## Formation energies for crystals of space group Pm that contain germanium

This page collects calculated formation energies for 11 crystals of space group Pm that contain germanium. The calculations used PBE as implemented in CP2K 2026.2. Unlike the other columns, the mean atomic mass needs no calculation and follows from the formula.

| crystal | mean atomic mass (u) | formation energy (eV/atom) |
|---|---|---|
| Pt2SiGe | 122.7 | −0.464 |
| Pt7IrSi6Ge2 | 117.0 | −0.634 |
| Pt8Si7Ge | 114.4 | −0.614 |
| NiPt7Si7Ge | 105.8 | −0.608 |
| Zr2Pt2Si3Ge | 91.2 | −0.658 |
| Ni3Pt5Si7Ge | 88.8 | −0.566 |
| Pd8Si7Ge | 70.0 | −0.490 |
| Si4Ge11Sn | 64.4 | 0.050 |
| Ni8Si7Ge | 46.2 | −0.439 |
| Si5Ge3 | 44.8 | 0.038 |
| Si4GeSn2C5 | 40.2 | 0.307 |

- Si4GeSn2C5 has the highest formation energy, at 0.307 eV/atom. Zr2Pt2Si3Ge has the lowest, at −0.658 eV/atom.
- Sorting by formation energy roughly reverses the order by mean atomic mass: a higher formation energy mostly goes with a lower mean atomic mass.
- An exception appears with Pt2SiGe, whose formation energy of −0.464 eV/atom exceeds that of Zr2Pt2Si3Ge (−0.658 eV/atom). Its mean atomic mass, 122.7 u, is nevertheless higher than that of Zr2Pt2Si3Ge, 91.2 u.
- The 6 crystals that contain platinum have a mean formation energy of −0.591 eV/atom, the others one of −0.107 eV/atom.